For 11 films with (11-20) faces, the surface energy and density of states near the Fermi level were calculated at the LDA level in VASP. The results are tabulated below.

| crystal | crystal structure | film | surface energy (J/m²) | DOS within 0.2 eV of the Fermi level (states/eV per atom) |
|---|---|---|---|---|
| Hf3TiC4(11-20) | R-3m | 6.4 Å | 3.9 | 0.25 |
| InNiCu(11-20) | P3m1 | 6.3 Å | 1.4 | 0.53 |
| NbAlN2(11-20) | R-3m | 4.3 Å | 3.2 | 0.33 |
| SiGe2C(11-20) | R3m | 8.8 Å | 1.1 | 0.32 |
| Si3Ge3Sn2C2(11-20) | R3m | 7.4 Å | 0.7 | 0.30 |
| NaTiAsCl(11-20) | R3m | 5.2 Å | 0.5 | 0.58 |
| TaNbC2(11-20) | P-6m2 | 5.5 Å | 2.5 | 0.28 |
| MgB2(11-20) | P6/mmm | 6.1 Å | 2.7 | 0.29 |
| PtTe2(11-20) | CdI2 type | 4.1 Å | 0.8 | 0.53 |
| TlPb(11-20) | R-3m | 8.6 Å | 0.5 | 0.56 |
| PtBi(11-20) | NiAs type | 4.3 Å | 0.6 | 0.47 |

Crystals with a higher density of states near the Fermi level generally had a lower surface energy. InNiCu(11-20) and Si3Ge3Sn2C2(11-20) went against this trend. InNiCu(11-20) had the higher density of states near the Fermi level of the two (0.53 states/eV per atom against 0.30 states/eV per atom), yet its surface energy was higher: 1.4 J/m² against 0.7 J/m².